Using VASP with SCAN+rVV10, I calculated the maximum atomic spin moment and maximum gap near the Fermi level of 9 point defects in crystals that contain oxygen, as listed below. Before these runs, the structures had already been relaxed with r2SCAN.

```
crystal  crystal structure                                      defect  max. spin moment of an atom (μB)  max. gap near the Fermi level (eV)
ZrSi3O8               Cmmm  Si vacancy (site 2 of 2), cell of 23 atoms                             0.654                                 3.8
CaSnO3                 R-3                                      25% Ga                             0.161                                 3.7
TiZnO3                 R3c                  In-doped, cell of 40 atoms                             0.153                                 3.2
BaO              NiAs type                  Rb-doped, cell of 36 atoms                             0.055                                 3.0
SiO2              P4_12_12                                    12.5% Fe                             3.218                                 2.5
LaNbO4              I4_1/a                  Re-doped, cell of 48 atoms                             1.430                                 2.3
BaTiO3                Amm2                  Mo-doped, cell of 40 atoms                             1.387                                 1.5
GeO2              P4_12_12                  Co-doped, cell of 24 atoms                             3.208                                 1.5
SnPb3O6                R-3                                    16.7% In                             0.112                                 1.2
```

The maximum gap near the Fermi level did not follow the maximum atomic spin moment in any clear way here. Of all the crystals in the table, the Si vacancy in ZrSi3O8 came out with the largest maximum gap near the Fermi level, 3.8 eV, while SnPb3O6 with 16.7% In came out with the smallest maximum gap near the Fermi level, 1.2 eV.